**A table of band gaps for crystals of three elements**

This table gives calculated band gaps for 10 crystals of three elements. The calculations used HSE06+D3(BJ) and were run in VASP 6.6.1. Before the calculations, each structure was relaxed with rev-vdW-DF2. The mean atomic mass is not a calculated result. It follows from the formula.

```
crystal          band gap (eV)  mean atomic mass (u)
HgSbAs (C2/m)            0.000                132.42
AlGaO3 (R3m)             3.614                 28.94
W2SeS3 (P3m1)            1.486                 90.47
GeBiTe3 (R-3)            0.626                132.88
Bi2Sb2O3 (R-3m)          0.000                101.35
GaInS2 (Cm)              2.249                 62.17
Zr2TiTe6 (C2/m)          0.000                110.66
GaInSe2 (Cm)             1.457                 85.62
SnTeSe (P-3m1)           0.000                108.43
Ga3In5S8 (Cm)            1.723                 64.98
```

Where the mean atomic mass is higher, the band gap is usually smaller. GeBiTe3 and Bi2Sb2O3 go against this. GeBiTe3 has the higher mean atomic mass (132.88 u against 101.35 u), yet its band gap is larger (0.626 eV against 0.000 eV).